**Values of band gap, volume per atom and minimum optical phonon frequency for crystals that contain sulfur**

The table lists 9 crystals that contain sulfur together with their band gap, volume per atom and minimum optical phonon frequency. All values were calculated with PBEsol in VASP.

| crystal | structure | band gap (eV) | volume per atom (Å³) | min. optical phonon at Γ (cm⁻¹) |
|---|---|---|---|---|
| HgSnTeS | P4/mmm | 0.00 | 25.71 | −95.71 |
| CaLiAgS2 | I-4m2 | 0.67 | 21.43 | −93.74 |
| Hg4Te3S | Pmm2 | 0.00 | 32.13 | 16.72 |
| CdHg2S3 | Imm2 | 0.00 | 25.28 | 26.35 |
| YAgS2 | R-3m | 1.85 | 20.32 | 43.12 |
| PbSnS2 | R-3m | 0.00 | 24.67 | 47.71 |
| Ni2SeS | P3m1 | 0.00 | 16.61 | 50.14 |
| BeCdSeS | Pmm2 | 1.50 | 20.45 | 83.48 |
| LiGeBS4 | I-4 | 2.53 | 18.70 | 113.61 |

The minimum optical phonon frequency and the volume per atom tend to move in opposite directions. A crystal with a higher minimum optical phonon frequency usually has a smaller volume per atom. The tendency does not hold everywhere. Take CdHg2S3 and CaLiAgS2. The minimum optical phonon frequency of CdHg2S3 is 26.35 cm⁻¹ and that of CaLiAgS2 is −93.74 cm⁻¹, so CdHg2S3 has the higher minimum optical phonon frequency. Even so, the volume per atom of CdHg2S3 is larger than that of CaLiAgS2, 25.28 Å³ compared with 21.43 Å³. Hg4Te3S has the largest volume per atom in the table, 32.13 Å³. At the other end, Ni2SeS has the smallest volume per atom, 16.61 Å³. Of the crystals in the table, 3 contain mercury. These have a mean volume per atom of 27.71 Å³. The other crystals have a mean of 20.36 Å³.

The table lists imaginary frequencies as negative numbers. Where such a number appears, the structure is not stable in its present form. Calculations of this kind do not show whether all of these crystals can be made. Some of them exist only on paper.